**Calculated minimum optical phonon frequency and band gap of crystals of three elements**

The minimum optical phonon frequency and band gap given here for 8 crystals of three elements are calculated values, obtained with r2SCAN+rVV10 in VASP.

```
crystal   structure  min. optical phonon at Γ (cm⁻¹)  band gap (eV)
ZrGeO4        I-4m2                              165            3.6
Al3SbAs2      I-4m2                               75            1.4
AlGeTe3       P-31m                               54            1.3
W3Te5Se          Cm                               34            1.0
W3Te5S           Cm                               34            0.9
Al2PN           R3m                              158            0.0
BSbP2         P-3m1                              -66            0.0
TiNbC2       P4/mmm                              265            0.0
```

In the present data, the minimum optical phonon frequency and the band gap are not related in any evident way. In the table, negative phonon frequencies denote imaginary frequencies, which indicate that the structure is not stable in this form.